### Results for crystals with the rutile structure: band gap, static permittivity and lattice parameter c

For 11 crystals with the rutile structure, we calculated the band gap, static permittivity and lattice parameter c with PBE, using VASP. The results are collected in the table.

| crystal | band gap (eV) | static relative permittivity | c (Å) |
|---|---|---|---|
| MgH2 | 3.72 | 10.3 | 3.008 |
| MgF2 | 6.85 | 5.4 | 3.084 |
| ZnF2 | 3.46 | 8.0 | 3.185 |
| HfO2 | 3.90 | 28.3 | 3.224 |
| CdF2 | 2.88 | 7.4 | 3.565 |
| CaF2 | 6.73 | 6.6 | 3.592 |
| CeO2 | 1.91 | 27.4 | 3.627 |
| MgCl2 | 4.51 | 8.8 | 3.730 |
| CaCl2 | 5.34 | 7.1 | 4.197 |
| PbCl2 | 3.11 | 20.4 | 4.461 |
| SrCl2 | 5.26 | 6.9 | 4.502 |

Of all crystals in the table, MgF2 has the largest band gap (6.85 eV), and CeO2 has the smallest band gap (1.91 eV). Crystals with a higher static permittivity tend to have a smaller band gap. HfO2 and CdF2 go against this tendency. The static permittivity is 28.3 for HfO2 and 7.4 for CdF2, so it is higher for HfO2, but the band gap of HfO2 is larger: 3.90 eV compared with 2.88 eV. The series MgCl2 4.51 eV, CaCl2 5.34 eV, SrCl2 5.26 eV replaces one element by the next one down its group, yet the band gap goes up at some steps and down at others.